Overview of effective electron mass and minimum direct gap in crystals that contain scandium

We ran LDA calculations in CP2K 2026.2 for 8 crystals that contain scandium, and the table shows the resulting effective electron mass and minimum direct gap. Structure relaxation was done in an earlier step, using PBEsol.

```
crystal            electron mass (mₑ)  minimum direct gap (eV)
ScGa2In3N6 (Cm)                 0.127                     0.83
Sc3GaInN5 (I4mm)                0.256                     0.37
Sc5AlGaN7 (Cm)                  0.305                     1.01
ScAl3In2N6 (P31m)               0.316                     2.38
ScInN2 (P-3m1)                  0.363                     1.01
Sc3AlGaN5 (Cm)                  0.366                     1.37
ScGaO3 (Cm)                     0.411                     2.80
Sc2GaInB2N6 (C2)                0.953                     1.84
```

At the upper end of the minimum direct gap range is ScGaO3, with 2.80 eV. At the lower end is Sc3GaInN5, with 0.37 eV. Looking at effective electron mass and minimum direct gap side by side, most crystals with a larger effective electron mass also show a larger minimum direct gap. An example that goes the other way: the effective electron mass of Sc3AlGaN5 (0.366 mₑ) is larger than that of ScAl3In2N6 (0.316 mₑ), and still Sc3AlGaN5 has a smaller minimum direct gap, 1.37 eV compared with 2.38 eV.